# Work function and maximum atomic spin moment of films with (100) faces that contain oxygen

Values: work function and maximum atomic spin moment of 10 films with (100) faces that contain oxygen, obtained from PBE calculations run in the unnamed code.

| crystal | crystal structure | film | work function (eV) | max. spin moment of an atom (μB) |
|---|---|---|---|---|
| Sr2NiMoO6(100) | I4/m | 8.4 Å | 4.9 | 1.1 |
| YTiO3(100) | Pnma | 11.4 Å | 3.2 | 0.6 |
| GaCoAgO3(100) | Pmn2_1 | 8.0 Å | 4.9 | 2.5 |
| CdCoCu4O6(100) | – | 8 Å, Cd at the surface | 4.6 | 2.3 |
| Sr2NiWO6(100) | I4/m | 8.4 Å | 5.0 | 1.5 |
| TiVO4(100) | I-4m2 | 5.6 Å | 4.7 | 0.7 |
| CoCu2O3(100) | Pmmn | 7.6 Å | 5.2 | 2.2 |
| V2SO3(100) | – | 9 Å, S at the surface | 5.9 | 1.1 |
| Ru3W3S2O10(100) | – | 10 Å, S at the surface | 4.8 | 0.5 |
| MgCoCu4O6(100) | – | 8 Å, Mg at the surface | 4.8 | 2.3 |

The maximum atomic spin moment ranges from 0.5 μB for Ru3W3S2O10(100) to 2.5 μB for GaCoAgO3(100). In this table, maximum atomic spin moment and work function show no clear relation. Averaged over the 4 crystals that contain cobalt, the maximum atomic spin moment is 2.3 μB, against 0.9 μB for the remainder.